The density, Debye temperature and longitudinal speed of sound of 8 crystals that contain titanium were computed at the r2SCAN level with GPAW. The table below gives the results.

```
crystal                density (g/cm³)  elastic Debye temperature (K)  longitudinal speed of sound (km/s)
NaTiAs (P4/nmm)                  3.846                            302                                 4.6
TiRuTe (half-Heusler)            8.100                            340                                 5.4
TiZn3 (Cu3Au type)               6.921                            357                                 5.0
TiFeTe (half-Heusler)            7.688                            428                                 5.9
TiGa (P4/mmm)                    6.305                            468                                 6.1
TiC (zinc blende)                3.783                            498                                 7.9
TiNi3 (Cu3Au type)               8.141                            541                                 6.7
TiSiC2 (P3m1)                    3.552                            738                                 9.4
```

TiSiC2 had the highest Debye temperature, at 738 K, and NaTiAs the lowest, at 302 K. Where the longitudinal speed of sound was higher, the Debye temperature was usually higher too. An exception appeared between TiRuTe and TiZn3. The longitudinal speed of sound was 5.4 km/s for TiRuTe and 5.0 km/s for TiZn3, but the Debye temperature was 340 K and 357 K, so the Debye temperature of TiRuTe was lower.